Formation energy, minimum direct gap and density of crystals of space group P2_1/c

The formation energy, minimum direct gap and density listed here for 7 crystals of space group P2_1/c are calculated values (LDA, GPAW 26.7.0).

```
crystal    formation energy (eV/atom)  minimum direct gap (eV)  density (g/cm³)
SiSe2O6                         -1.67                     4.24              4.2
PdPtSe2S2                       -0.34                     0.58              7.3
BaSnS2                          -1.42                     1.72              4.9
HfTiO4                          -3.59                     2.18              7.2
HfO2                            -3.90                     4.01             10.5
SiSe2                           -0.39                     1.99              4.2
ZrO2                            -3.89                     3.65              6.1
```

SiSe2O6 has the largest minimum direct gap in the table (4.24 eV), and PdPtSe2S2 has the smallest minimum direct gap (0.58 eV). In this table, a higher formation energy usually comes with a smaller minimum direct gap. The tendency fails for SiSe2O6 compared with ZrO2. Its formation energy is higher (-1.67 eV/atom against -3.89 eV/atom), but its minimum direct gap is larger (4.24 eV against 3.65 eV).